**Table of mean nearest-neighbour distance, elastic constant C33 and minimum optical phonon frequency for crystals that contain gallium**

Here are calculated mean nearest-neighbour distance, elastic constant C33 and minimum optical phonon frequency for 9 crystals that contain gallium. The calculations were done with PET-MAD-S 1.6 in UPET.

| crystal | mean nearest-neighbour distance (Å) | C33 (GPa) | min. optical phonon at Γ (cm⁻¹) |
|---|---|---|---|
| GaTlAs2 (P4/mmm) | 2.7622 | 70.0 | -29 |
| LaGa3Au (I-4m2) | 2.6955 | 141.7 | 26 |
| Zn4GaInOs2 (R-3m) | 2.6011 | 238.8 | 42 |
| Al2GaBSb4 (P3m1) | 2.5209 | 137.9 | 43 |
| AlGa3In2N6 (P3m1) | 1.9586 | 345.4 | 57 |
| GaAuAsP (R3m) | 2.4057 | 157.1 | 63 |
| MgGaIn (I-4m2) | 2.8630 | 41.7 | 69 |
| YSc2GaN4 (R3m) | 2.2415 | 389.5 | 89 |
| GaBAsN (R3m) | 1.7944 | 340.9 | 132 |

Elastic constant C33 ranges from 41.7 GPa for MgGaIn up to 389.5 GPa for YSc2GaN4. Sorting by elastic constant C33 puts the crystals roughly, but not exactly, in order of falling mean nearest-neighbour distance.

YSc2GaN4 does not fit the trend. Compared with GaBAsN, its elastic constant C33 is higher (389.5 GPa against 340.9 GPa), while its mean nearest-neighbour distance is larger (2.2415 Å against 1.7944 Å). Of the entries, 3 contain nitrogen. Their mean elastic constant C33 is 358.6 GPa, while the other crystals come to 131.2 GPa.

If you see a negative frequency in this table, read it as imaginary. It tells us that the structure is not stable in the form I computed. These calculations say nothing about whether every crystal listed here can actually be made, and some are known only on paper.